### Crystals of space group P4/mmm: band gaps

Table 1 lists the band gaps of 13 crystals of space group P4/mmm, calculated at the HSE06@PBE level with GPAW. All calculations were performed on structures relaxed beforehand with PBEsol. Mean atomic masses were taken from the formulas and are not results of the calculations.

```
crystal     mean atomic mass (u)  band gap (eV)
K2TaSbO6                      48            2.3
K2CdPbCl6                     61            1.7
CsLiF2                        44            5.7
LaYAl2O6                      38            4.9
CsKF2                         53            7.1
Sr6TeCN2                      69            0.7
CsTlSn2Cl6                    79            1.1
SrPbSe2                      113            1.2
Rb2SnPbI6                    126            1.0
CsNaF2                        48            5.9
Ba3Hf2PbO9                    75            2.1
Sr6SbPN2                      71            1.3
BaHf2SnO6                     71            4.3
```

Of all entries, CsKF2 has the largest band gap (7.1 eV) and Sr6TeCN2 the smallest (0.7 eV). Crystals with a larger band gap tend to have a lower mean atomic mass. Exceptions do occur. CsKF2 has a larger band gap than LaYAl2O6 (7.1 eV against 4.9 eV), yet its mean atomic mass is higher (53 u against 38 u). Nor does the tendency hold for SrPbSe2 and Sr6TeCN2. Here the band gap of SrPbSe2, 1.2 eV, is larger than the 0.7 eV of Sr6TeCN2, but the corresponding mean atomic mass values are 113 u and 69 u, so the mean atomic mass of SrPbSe2 is higher. A steady rise of the band gap is seen when one element is replaced by the next heavier one of its group: CsLiF2 5.7 eV, CsNaF2 5.9 eV, CsKF2 7.1 eV.